This page collects maximum atomic spin moment, volume per atom, lattice parameter c and formation energy for 10 crystals of space group I-42m that contain fluorine. All values come from PBE+U calculations in VASP.

| crystal | max. spin moment of an atom (μB) | volume per atom (Å³) | c (Å) | formation energy (eV/atom) |
|---|---|---|---|---|
| KNi3F10 | 2.3 | 10.56 | 10.584 | -1.836 |
| Mg2VF8 | 1.0 | 10.69 | 10.495 | -3.360 |
| ScNi2F8 | 1.9 | 11.26 | 10.911 | -2.793 |
| LuNi2F8 | 2.0 | 11.71 | 11.064 | -2.899 |
| LuCo2F8 | 3.1 | 11.81 | 11.062 | -3.029 |
| YNi2F8 | 2.0 | 12.08 | 11.274 | -2.892 |
| YCo2F8 | 3.1 | 12.21 | 11.315 | -3.023 |
| GdMn2F8 | 6.8 | 13.26 | 11.398 | -3.374 |
| LaMn2F8 | 4.3 | 13.96 | 11.906 | -3.413 |
| Fe4Hg3O6F6 | 4.1 | 19.58 | 9.061 | -1.285 |

At the top of the range for lattice parameter c stands LaMn2F8 with 11.906 Å. At the bottom stands Fe4Hg3O6F6 with 9.061 Å. As a rule, where the formation energy is higher, the lattice parameter c is smaller. One departure is seen for YNi2F8, whose formation energy of -2.892 eV/atom is higher than the -3.360 eV/atom of Mg2VF8, while its lattice parameter c of 11.274 Å is larger than the 10.495 Å of Mg2VF8.